Calculated density and minimum direct gap of crystals of two elements

For 9 crystals of two elements, we collect here the density and minimum direct gap as calculated with optB88-vdW using SIESTA.

```
crystal           density (g/cm³)  minimum direct gap (eV)
KH (rock salt)               1.50                      3.5
NbCl4 (C2/m)                 3.17                      1.0
BN (wurtzite)                3.41                      8.4
CaSe (rock salt)             3.78                      3.2
Sc2O3 (P-3m1)                4.10                      3.8
SrO (P6_3/mmc)               4.20                      2.6
In2S3 (R-3m)                 4.64                      0.8
CdSe (wurtzite)              5.36                      0.6
La2O3 (P-3m1)                6.52                      4.0
```

Knowing the minimum direct gap of a crystal here tells us little about its density. The 3 crystals that contain oxygen have a mean density of 4.94 g/cm³, compared with 3.64 g/cm³ for the rest.